Calculated values (PBE0@PBE, GPAW 26.7.0) of the minimum direct gaps for 9 crystals of space group P-6m2 follow. Before these calculations, each structure was relaxed with rev-vdW-DF2. Mean atomic mass comes from the formula alone, not from the calculations.

<table>
<tr><th>crystal</th><th>mean atomic mass (u)</th><th>minimum direct gap (eV)</th></tr>
<tr><td>SiC</td><td>20.0</td><td>3.3</td></tr>
<tr><td>WMoS4</td><td>68.0</td><td>2.9</td></tr>
<tr><td>BP</td><td>20.9</td><td>1.8</td></tr>
<tr><td>W2Te3Se</td><td>138.2</td><td>1.6</td></tr>
<tr><td>HgSnS2</td><td>95.9</td><td>1.6</td></tr>
<tr><td>BAs</td><td>42.9</td><td>1.6</td></tr>
<tr><td>BN</td><td>12.4</td><td>6.5</td></tr>
<tr><td>SiSnC2</td><td>42.7</td><td>1.9</td></tr>
<tr><td>ZnSnS2</td><td>62.1</td><td>2.9</td></tr>
</table>

The series BN 6.5 eV, BP 1.8 eV, BAs 1.6 eV changes one element down a group, and each step gives a fall in minimum direct gap. The tendency is clear but not strict: a larger minimum direct gap usually means a lower mean atomic mass. WMoS4 and BP do not fit. The minimum direct gap is larger for WMoS4 (2.9 eV against 1.8 eV), while the mean atomic mass of WMoS4 is higher (68.0 u against 20.9 u).